For 16 crystals of space group Fm-3m, we calculated the formation energy and net spin moment per atom with PBEsol, running VASP 6.6.1. Here is what came out. The mean atomic mass is given by the formula of each crystal and is not an output of the calculations.

| crystal | formation energy (eV/atom) | net moment per atom (μB) | mean atomic mass (u) |
|---|---|---|---|
| K3CrF6 | −2.791 | 0.300 | 28.33 |
| SrEuTi2O6 | −3.294 | 0.682 | 43.13 |
| Cs2TiInH6 | −0.024 | 0.100 | 43.46 |
| Cs2NaCoF6 | −2.446 | 0.400 | 46.17 |
| Fe3Si | −0.393 | 1.198 | 48.91 |
| Ba2NbFeO6 | −2.641 | 0.486 | 51.94 |
| Ba2FeTeO6 | −2.003 | 0.418 | 55.41 |
| Ba2YRuO6 | −2.562 | 0.293 | 56.06 |
| La2TiMnS6 | −1.461 | 0.281 | 57.30 |
| Sr2CdOsO6 | −1.841 | 0.200 | 57.39 |
| FeCo3 | 0.059 | 1.941 | 58.16 |
| Ba2TiReO6 | −2.721 | 0.035 | 60.47 |
| Ba2MnWO6 | −2.527 | 0.497 | 60.94 |
| FeCoPb2O6 | −1.092 | 0.549 | 62.52 |
| Ni3Pd | 0.134 | 0.490 | 70.62 |
| La2ScFeSe6 | −1.216 | 0.095 | 85.24 |

Across these crystals, the net spin moment per atom does not follow the formation energy in any obvious direction.